**Crystals that contain zinc: calculated minimum direct gaps**

This table holds calculated values, not measured ones: the minimum direct gaps of 8 crystals that contain zinc, obtained with PW91 in FLEUR MaX-R8.1. All structures come from an earlier relaxation with r2SCAN. The column for mean atomic mass needs no calculation. It follows from the formula of each crystal.

| crystal | structure | mean atomic mass (u) | minimum direct gap (eV) |
|---|---|---|---|
| BaZnAsF | P4/nmm | 74 | 0.243 |
| Zn4TeSe2S | P3m1 | 72 | 0.373 |
| ZnCdSeS | P3m1 | 72 | 0.794 |
| ZnS | NiAs type | 49 | 1.653 |
| ZnS | wurtzite | 49 | 2.184 |
| ZnS | P6_3mc | 49 | 2.155 |
| ZnS | zinc blende | 49 | 2.122 |
| Mg2ZnCdO4 | P4/mmm | 36 | 2.357 |

A larger minimum direct gap usually goes with a lower mean atomic mass here. I find the largest minimum direct gap for Mg2ZnCdO4, 2.357 eV, and the smallest for BaZnAsF, 0.243 eV.